## Calculated formation energy and minimum direct gap of crystals of four elements

We calculated the formation energy and minimum direct gap of 16 crystals of four elements. The method was PBE, and the program was VASP 6.6.1. The mean atomic mass needs no calculation. The formula fixes it.

```
crystal              formation energy (eV/atom)  minimum direct gap (eV)  mean atomic mass (u)
LaYSc2O6 (P3m1)                           -3.39                    3.658                  41.4
YInSi2O7 (C2)                             -2.75                    3.481                  33.8
ZrTi2Pb3O9 (Cmm2)                         -2.39                    2.897                  63.5
ZrSnPb2O6 (I4mm)                          -1.95                    2.681                  72.0
SrLi2Ta2O7 (I4/mmm)                       -2.82                    2.627                  47.9
TiTeH2O6 (R-3)                            -1.33                    2.316                  27.3
CaTiAl2O6 (R32)                           -2.87                    2.174                  23.8
NaCdAsO4 (Pnma)                           -1.47                    2.138                  39.2
Na3TaNb2O9 (P-3m1)                        -2.57                    2.021                  38.6
KInP2S7 (C2)                              -0.52                    1.995                  40.0
CaMgHN (I4_1md)                           -0.61                    1.675                  19.8
La2AlTlO6 (P4/mmm)                        -2.35                    0.831                  60.5
KIn2AgSe4 (I-4)                           -0.61                    0.581                  86.6
Y3Sc4InN8 (Pm)                            -1.52                    0.501                  42.1
ScZnInC2 (P-4m2)                           0.50                    0.300                  49.8
SbAs3Te5Se (Cm)                           -0.04                    0.274                 106.3
```

The formation energy is highest for ScZnInC2 (0.50 eV/atom) and lowest for LaYSc2O6 (-3.39 eV/atom). As a rule, the formation energy is lower where the minimum direct gap is larger. The rule does not always hold.

Among the departures from this tendency is ZrTi2Pb3O9. Its minimum direct gap of 2.897 eV exceeds the 2.174 eV of CaTiAl2O6, whereas its formation energy (-2.39 eV/atom) is higher than the -2.87 eV/atom found for CaTiAl2O6. The formation energy averages -2.39 eV/atom over the 10 crystals that contain oxygen. Over the other crystals it averages -0.47 eV/atom. Na3TaNb2O9 and KInP2S7 have nearly the same minimum direct gap: 2.021 eV and 1.995 eV. Their formation energy differs clearly, -2.57 eV/atom against -0.52 eV/atom.